### Calculated net spin moment per atom and work function of films with (001) faces

The net spin moment per atom and work function of 7 films with (001) faces are listed below. They were computed with VASP 6.6.1, using LDA. These calculations start from structures relaxed with PBEsol.

```
crystal,crystal structure,film,net moment per atom (μB),work function (eV)
Fe4Co(001),I4/mmm,14.1 Å,2.31,4.349
AlGa2Fe4(001),–,"10 Å, Ga at the surface",1.08,4.285
MnSi(001),P2_13,6.7 Å,0.80,4.595
MnB(001),Pnma,8.1 Å,0.69,5.110
CoCu2(001),I4/mmm,16.5 Å,0.50,4.994
AlCo(001),P2_13,6.8 Å,0.27,4.721
HfVO4(001),P2_1,14.9 Å,0.17,3.015
```

In this table, the work function and the net spin moment per atom show no clear relation. At the top of the range in net spin moment per atom stands Fe4Co(001), with 2.31 μB. At the bottom stands HfVO4(001), with 0.17 μB. For Fe4Co(001) and AlGa2Fe4(001), the work function is nearly the same, 4.349 eV against 4.285 eV. The net spin moment per atom differs clearly, 2.31 μB against 1.08 μB.